Crystals of the CdI2 type: calculated Fermi velocity and lattice parameter c

This table gives the Fermi velocity and lattice parameter c for 10 crystals of the CdI2 type. The values come from calculations with r2SCAN, done in the unnamed code.

| crystal | mean Fermi velocity (×10⁵ m/s) | c (Å) |
|---|---|---|
| V2B | 3.4 | 4.56 |
| Ta2B | 4.1 | 5.02 |
| Nb2B | 4.0 | 5.03 |
| NiTe2 | 5.5 | 5.41 |
| Ta2Si | 4.9 | 5.45 |
| AsTe2 | 9.9 | 5.49 |
| RhTe2 | 6.1 | 5.54 |
| CuSn2 | 11.5 | 5.75 |
| IrRu2 | 6.2 | 6.60 |
| Ag2Pt | 9.4 | 7.12 |

The table shows a link between the two properties. A higher Fermi velocity mostly comes with a larger lattice parameter c. The tendency fails for AsTe2 and IrRu2. Of the two, AsTe2 has the higher Fermi velocity, with 9.9 ×10⁵ m/s against 6.2 ×10⁵ m/s. But the lattice parameter c of AsTe2 is smaller: 5.49 Å against 6.60 Å. Consider V2B 4.56 Å, Nb2B 5.03 Å, Ta2B 5.02 Å. Only one element changes, going down its group. The lattice parameter c shows no steady trend.